This exercise uses 8 crystals of four elements. Their volume per atom, density and density of states near the Fermi level come from calculations with PBEsol in GPAW.

```json
[
  {"crystal": "Zr2V3W4Mo", "structure": "Cmm2", "volume per atom (Å³)": 15.7, "density (g/cm³)": 12.3, "DOS within 0.2 eV of the Fermi level (states/eV per atom)": 1.0},
  {"crystal": "VMnSbAs", "structure": "P3m1", "volume per atom (Å³)": 17.0, "density (g/cm³)": 7.4, "DOS within 0.2 eV of the Fermi level (states/eV per atom)": 0.8},
  {"crystal": "NiRu2Mo2Si4", "structure": "P3m1", "volume per atom (Å³)": 15.0, "density (g/cm³)": 7.0, "DOS within 0.2 eV of the Fermi level (states/eV per atom)": 0.7},
  {"crystal": "GaAgTeSe", "structure": "Fmmm", "volume per atom (Å³)": 23.0, "density (g/cm³)": 6.9, "DOS within 0.2 eV of the Fermi level (states/eV per atom)": 0.1},
  {"crystal": "GaInTe2H2", "structure": "Pmm2", "volume per atom (Å³)": 18.8, "density (g/cm³)": 6.5, "DOS within 0.2 eV of the Fermi level (states/eV per atom)": 0.3},
  {"crystal": "In2GeTe2S2", "structure": "Imm2", "volume per atom (Å³)": 25.1, "density (g/cm³)": 5.9, "DOS within 0.2 eV of the Fermi level (states/eV per atom)": 0.3},
  {"crystal": "Sr3Zr3Sn2C2", "structure": "P-4m2", "volume per atom (Å³)": 22.7, "density (g/cm³)": 5.8, "DOS within 0.2 eV of the Fermi level (states/eV per atom)": 0.6},
  {"crystal": "AlGeAsSe", "structure": "P4/mmm", "volume per atom (Å³)": 19.5, "density (g/cm³)": 5.4, "DOS within 0.2 eV of the Fermi level (states/eV per atom)": 0.2}
]
```

The volume per atom ranges from 15.0 Å³ for NiRu2Mo2Si4 to 25.1 Å³ for In2GeTe2S2. Crystals with a larger volume per atom mostly have a lower density of states near the Fermi level.

The trend has exceptions. One is In2GeTe2S2. Its volume per atom is 25.1 Å³, above the 19.5 Å³ of AlGeAsSe. But its density of states near the Fermi level, 0.3 states/eV per atom, is higher than the 0.2 states/eV per atom of AlGeAsSe. On average, the volume per atom is 22.3 Å³ for the crystals that contain tellurium, of which there are 3. It is 18.0 Å³ for the rest. A similar volume per atom does not mean a similar density of states near the Fermi level. GaAgTeSe and Sr3Zr3Sn2C2 show this. Their volume per atom values are 23.0 Å³ and 22.7 Å³. Their density of states near the Fermi level values are 0.1 states/eV per atom and 0.6 states/eV per atom.